The density, lattice parameter b and mean nearest-neighbour distance in this table come from PET-OMat-S+D3(BJ) calculations in UPET 0.3.1 and cover 14 crystals of space group P2/m that contain sulfur.

```
crystal,density (g/cm³),b (Å),mean nearest-neighbour distance (Å)
PtSnS4,6.168,3.6337,2.43
Sb4Se3S3,5.396,3.9585,2.74
ZrHfS4,5.084,3.6220,2.54
Sb2TeSeS,5.843,4.1215,2.80
Hf3TiS8,5.599,3.5562,2.49
HfTiS4,4.934,3.4975,2.45
TiPtS4,5.589,3.4907,2.40
ZrPtS4,5.763,3.6024,2.45
HfSnS4,5.304,3.6223,2.55
ZrHf2TiS8,5.001,3.5638,2.49
ZrHf3S8,5.662,3.6135,2.54
Bi2Se2S,7.352,4.1086,2.83
FeSeS,6.277,3.4632,2.27
W2SeS3,8.251,3.1829,2.43
```

Where the mean nearest-neighbour distance is larger, the lattice parameter b is usually larger too. One exception is Hf3TiS8: its mean nearest-neighbour distance is larger than that of PtSnS4 (2.49 Å against 2.43 Å), yet its lattice parameter b is smaller (3.5562 Å against 3.6337 Å). Of all entries, Sb2TeSeS has the largest lattice parameter b, at 4.1215 Å, and W2SeS3 has the smallest, at 3.1829 Å.